**Table of net spin moments per atom: crystals of four elements**

For 11 crystals of four elements, the net spin moments per atom given here were computed at the r2SCAN level using VASP. Structural relaxation was carried out beforehand with PBE+U, and the resulting structures were used without further change. The mean atomic mass requires no calculation beyond the chemical formula of each crystal.

```
crystal	net moment per atom (μB)	mean atomic mass (u)
Mn3CoP4O16 (Pm)	0.00	25.15
SrCr2Si2O8 (P-3c1)	0.00	28.91
Zr2V6PbO18 (P-1)	0.00	36.42
CaLaNiO4 (Cmcm)	0.14	43.10
Ba7FePt2O12 (R32)	0.18	72.70
CsMnNiF6 (Imma)	0.22	40.06
MnZn7Co2O10 (P3m1)	0.25	39.52
Li4In3FeO8 (C2/m)	0.31	34.75
Rb2Co2Si2O7 (P-31m)	0.46	35.15
V2NiO3F3 (Pc)	0.56	29.51
Cs2Co3CuF12 (R-3m)	0.67	40.79
```

The net spin moments per atom and mean atomic masses listed here do not follow each other in any evident way. The 3 crystals that contain fluorine have a mean net spin moment per atom of 0.48 μB, compared with 0.17 μB for the others.